For 14 crystals that contain gallium, the mean nearest-neighbour distance, formation energy and density were calculated with PBEsol in VASP. The results are given in the following table. The mean atomic mass listed in the table is obtained from the formula and not from the calculations.

| crystal | structure | mean nearest-neighbour distance (Å) | formation energy (eV/atom) | density (g/cm³) | mean atomic mass (u) |
|---|---|---|---|---|---|
| GaAu | Pnma | 2.598 | −0.2549 | 12.75 | 133.35 |
| GaCuAg | I4mm | 2.602 | −0.0274 | 9.25 | 80.38 |
| Al2GaIn9N12 | P31m | 2.054 | −0.2525 | 6.42 | 55.21 |
| Y2AlGaN4 | P2/m | 2.210 | −1.1718 | 5.94 | 41.32 |
| GaB2AsN2 | P3m1 | 1.775 | −0.1332 | 5.20 | 32.38 |
| AlGa2InAs4 | P3m1 | 2.479 | −0.2819 | 5.00 | 72.62 |
| ZrTa2Ga9 | C2/m | 2.671 | −0.3382 | 9.45 | 90.05 |
| La2Al3Ga3PdPt3 | P3m1 | 2.692 | −0.9009 | 9.61 | 104.97 |
| GdGaO3 | R3c | 2.013 | −2.7627 | 8.12 | 54.99 |
| GdGaO3 | C2/m | 2.025 | −2.6354 | 7.21 | 54.99 |
| AlGa4P4N | R3m | 2.225 | −0.3918 | 4.07 | 44.38 |
| Ga2Ag2SeS3 | C2 | 2.356 | −0.4923 | 5.07 | 66.29 |
| Ga5AsP4 | I-4 | 2.362 | −0.3854 | 4.42 | 54.74 |
| Zn5Ga3 | R-3m | 2.671 | 0.0318 | 7.21 | 67.01 |

As a rule, though not without exceptions, the crystals with the higher mean atomic mass are also those with the larger mean nearest-neighbour distance. One exception is Al2GaIn9N12, compared with Ga5AsP4. Although the mean atomic mass of Al2GaIn9N12 is higher (55.21 u against 54.74 u), its mean nearest-neighbour distance (2.054 Å) is smaller than that of Ga5AsP4 (2.362 Å). A further exception concerns GdGaO3 (R3c) and Y2AlGaN4: GdGaO3 (R3c) has the higher mean atomic mass (54.99 u against 41.32 u), yet its mean nearest-neighbour distance (2.013 Å) is smaller than that of Y2AlGaN4 (2.210 Å). At 2.692 Å, the mean nearest-neighbour distance of La2Al3Ga3PdPt3 is the largest in this set. That of GaB2AsN2, at 1.775 Å, is the smallest.